Computed distance to the site's neighbours and change in volume per atom of iron-doped crystals

The following table presents the distance to the site's neighbours and change in volume per atom of 6 iron-doped crystals, as calculated with SevenNet-l3i5+D3(BJ) using SevenNet 0.13.0.

| crystal | crystal structure | defect | mean distance to neighbours (Å) | change in volume (%) |
|---|---|---|---|---|
| NbCoSn | I-4m2 | Fe-doped, −1.5% biaxial strain in the (001) plane, cell of 24 atoms | 2.52 | -0.2 |
| WMoTeS3 | P3m1 | Fe-doped, cell of 24 atoms | 2.47 | -0.3 |
| Ga4Se3S | P3m1 | Fe-doped, cell of 48 atoms | 2.34 | -0.3 |
| GaSe | P-6m2 | Fe-doped, cell of 32 atoms | 2.37 | -0.6 |
| RbMnF3 | cubic perovskite | Fe-doped, cell of 40 atoms | 2.12 | -0.8 |
| AlGa2SbP2 | Imm2 | Fe-doped, −2.25% biaxial strain in the (001) plane, cell of 30 atoms | 2.33 | -1.0 |

The table shows a tendency for the change in volume per atom to increase along with the distance to the site's neighbours, such that crystals with a larger distance to the site's neighbours mostly have a larger change in volume per atom. Fe-doped GaSe and Fe-doped Ga4Se3S do not follow the tendency. The distance to the site's neighbours is 2.37 Å for Fe-doped GaSe and 2.34 Å for Fe-doped Ga4Se3S, so larger for Fe-doped GaSe, while the change in volume per atom of Fe-doped GaSe (-0.6 %) is smaller than that of Fe-doped Ga4Se3S (-0.3 %).

Among the crystals in the table, Fe-doped NbCoSn has the largest distance to the site's neighbours, at 2.52 Å, and Fe-doped RbMnF3 has the smallest distance to the site's neighbours, at 2.12 Å. With distances to the site's neighbours of 2.34 Å and 2.33 Å, Fe-doped Ga4Se3S and Fe-doped AlGa2SbP2 are nearly alike in this respect. Their changes in volume per atom, however, are -0.3 % and -1.0 % respectively.